Point defects in crystals that contain cadmium: maximum shift of a host atom and maximum gap near the Fermi level

Values of maximum shift of a host atom and maximum gap near the Fermi level for 14 point defects in crystals that contain cadmium. They were calculated in the unnamed code with PBEsol.

```
crystal      crystal structure                                                      defect  max. shift of a host atom (Å)  max. gap near the Fermi level (eV)
Cd2SeS                   P-4m2                                Se vacancy, cell of 31 atoms                           0.47                               1.511
Cd4SeS3                   P3m1                           Cu interstitial, cell of 33 atoms                           0.16                               0.469
ZnBe2Cd3Te6                 P1           Zn-on-Be antisite (site 2 of 2), cell of 36 atoms                           0.16                               1.320
MgZnCdO3                    Cm                           Zn interstitial, cell of 37 atoms                           0.34                               0.621
CdS                zinc blende                            H interstitial, cell of 33 atoms                           0.45                               1.008
Cd2AsP3                     C2                                Cd vacancy, cell of 23 atoms                           0.10                               0.660
Cd10Se9S                    Cm                  Se vacancy (site 6 of 9), cell of 39 atoms                           0.80                               0.934
Zn2Cd3TeS4               I-4m2                         Te-on-Zn antisite, cell of 30 atoms                           0.45                               0.737
MgCdI4                       –  I vacancy (next to 2 Cd and 1 Mg), sheet, cell of 35 atoms                           0.37                               2.326
Zn3CdSeS3                   Cm                            S interstitial, cell of 33 atoms                           0.90                               1.125
Al4CdP4Se                  R3m                  Al vacancy (site 4 of 4), cell of 39 atoms                           0.28                               0.695
CdSO4                   Pmn2_1                                Cd vacancy, cell of 23 atoms                           0.44                               3.501
Zn3Cd2Se4S                 R3m                 Cd vacancy (next to 4 Se), cell of 29 atoms                           0.33                               0.789
Cd5Te2SeS2                 R3m                   S vacancy (site 2 of 2), cell of 29 atoms                           0.85                               0.230
```

- For maximum shift of a host atom, the top value is 0.90 Å, for the S interstitial in Zn3CdSeS3. The bottom value is 0.10 Å, for the Cd vacancy in Cd2AsP3.
- The maximum gap near the Fermi level does not follow the maximum shift of a host atom in any clear way in these data.
- The mean maximum shift of a host atom is 0.54 Å over the 9 crystals that contain sulfur. Over the others it is 0.25 Å.